### Table of surface energy, band gap, electron affinity and ionisation energy for films that contain germanium

This section reports surface energy, band gap, electron affinity and ionisation energy of 7 films that contain germanium, computed with r2SCAN in the unnamed code.

```
crystal          crystal structure    film  surface energy (J/m²)  band gap (eV)  electron affinity (eV)  ionisation energy (eV)
Ag2GeTeS2(100)                Imm2   4.1 Å                  0.254           1.67                    3.78                    5.45
Sc2GeTe3Se(010)               Imm2   8.7 Å                  0.324           0.44                    4.16                    4.61
In2GeTe(110)                 I-42d   6.8 Å                  0.476           0.62                    4.24                    4.85
CdGeAs2(110)                 I-42d  12.6 Å                  0.580           0.86                    4.37                    5.23
BaAlGeF(101)                P4/nmm   7.7 Å                  0.705           0.15                    2.03                    2.18
GeO2(101)                 P4_12_12  12.3 Å                  0.820           3.88                    4.91                    8.79
LaTaSiGeO8(100)              I-4m2   3.5 Å                  0.975           2.37                    4.59                    6.96
```

The largest electron affinity in the table belongs to GeO2(101) (4.91 eV), the smallest to BaAlGeF(101) (2.03 eV). There is a tendency for the band gap to be larger in crystals whose electron affinity is larger, with some exceptions. In2GeTe(110) and Ag2GeTeS2(100) do not follow this tendency. In2GeTe(110) has the larger electron affinity (4.24 eV against 3.78 eV), but its band gap (0.62 eV) is smaller than that of Ag2GeTeS2(100) (1.67 eV).